Data on crystals of space group Pm that contain sulfur: lattice parameter b, minimum direct gap and density

The lattice parameter b, minimum direct gap and density of the 10 crystals of space group Pm that contain sulfur in the following table are calculated values, obtained with rev-vdW-DF2 as implemented in CP2K. The mean atomic mass listed in the table is not a result of the calculations but follows directly from the chemical formula.

| crystal | b (Å) | minimum direct gap (eV) | density (g/cm³) | mean atomic mass (u) |
|---|---|---|---|---|
| W4TeSe3S4 | 3.2759 | 1.2 | 8.39 | 102.34 |
| WSeS | 3.2431 | 1.2 | 8.34 | 98.29 |
| PtSnSe2S2 | 3.7601 | 0.6 | 6.65 | 89.31 |
| Sn4Se7S | 3.9064 | 0.5 | 5.53 | 88.31 |
| Zr4Se7S | 3.7682 | 0.3 | 5.20 | 79.15 |
| Mo4TeSe4S3 | 3.3092 | 1.2 | 6.21 | 76.96 |
| Sn2SeS3 | 3.7814 | 1.0 | 4.72 | 68.76 |
| WMoS4 | 3.2159 | 1.6 | 6.22 | 68.01 |
| RbAuH2S2 | 4.5405 | 1.0 | 4.56 | 58.10 |
| NaAuH2S2 | 4.4178 | 0.9 | 4.55 | 47.68 |

At one end of the range stands RbAuH2S2, whose lattice parameter b of 4.5405 Å is the largest in the table, and at the other end WMoS4, with 3.2159 Å. There is a general tendency for the density to be lower in crystals whose lattice parameter b is larger. W4TeSe3S4 and WMoS4 go against this: W4TeSe3S4 has the larger lattice parameter b of the two (3.2759 Å against 3.2159 Å), yet its density is higher (8.39 g/cm³ against 6.22 g/cm³). The 3 crystals that contain tungsten have a mean lattice parameter b of 3.2450 Å, while the remaining ones average 3.9262 Å.